**Maximum zone-centre phonon frequency without LO shift, density of states near the Fermi level and minimum optical phonon frequency of crystals that contain titanium**

The table below lists the maximum zone-centre phonon frequency without LO shift, density of states near the Fermi level and minimum optical phonon frequency of 10 crystals that contain titanium, calculated with PBE in VASP 6.6.1.

| crystal | structure | max. phonon at Γ, no LO shift (cm⁻¹) | DOS within 0.2 eV of the Fermi level (states/eV per atom) | min. optical phonon at Γ (cm⁻¹) |
|---|---|---|---|---|
| Ti2RuRe | Heusler | 282.5 | 0.7 | 173.55 |
| TiAl2 | Cmmm | 347.9 | 0.4 | 213.17 |
| TiAl2Mo | P4/mmm | 311.3 | 0.8 | 124.35 |
| Ti2Co | antifluorite | 264.7 | 1.0 | 235.35 |
| TiPdSi2 | P2_1/m | 436.8 | 0.4 | 88.31 |
| TiZnNiCu | P4mm | 257.4 | 0.7 | 136.39 |
| TiW | Cmme | 207.0 | 1.4 | 51.63 |
| TiRe | Cmmm | 265.0 | 1.0 | 206.02 |
| TiCoAuMo | P4mm | 262.2 | 1.0 | 112.72 |
| TiReSi | P-62m | 471.7 | 0.2 | 141.38 |

As a rule, the higher the density of states near the Fermi level, the lower the maximum zone-centre phonon frequency without LO shift, though not without exceptions. TiZnNiCu and TiRe break the rule: TiRe has a higher density of states near the Fermi level (1.0 states/eV per atom against 0.7 states/eV per atom) and still a higher maximum zone-centre phonon frequency without LO shift (265.0 cm⁻¹ against 257.4 cm⁻¹). The highest density of states near the Fermi level in the table belongs to TiW (1.4 states/eV per atom), the lowest to TiReSi (0.2 states/eV per atom).